For 8 crystals of space group P3m1 that contain arsenic I calculated the minimum direct gaps with HSE06+D3(BJ), running the calculations in VASP 6.6.1. The results are in the table that follows. The geometries were fixed in advance by a relaxation with PBEsol, and these calculations used them as they were. The column for mean atomic mass needs no calculation. It follows from the formula of each crystal.

\begin{tabular}{lrr}
\hline
crystal & mean atomic mass (u) & minimum direct gap (eV) \\
\hline
Al3AsP2 & 36 & 3.3 \\
Al2AsP & 40 & 2.7 \\
Ga3AsP2 & 58 & 2.2 \\
Ga2AsP & 61 & 1.7 \\
AlGa5As6 & 69 & 1.4 \\
Al2Ga3InAs6 & 69 & 1.1 \\
In3AsP2 & 80 & 1.0 \\
GaInAs2 & 84 & 0.5 \\
\hline
\end{tabular}

A higher mean atomic mass usually goes with a smaller minimum direct gap here. For Al3AsP2 3.3 eV, Ga3AsP2 2.2 eV, In3AsP2 1.0 eV, where one element is replaced by the next heavier member of its group, the minimum direct gap goes down every time.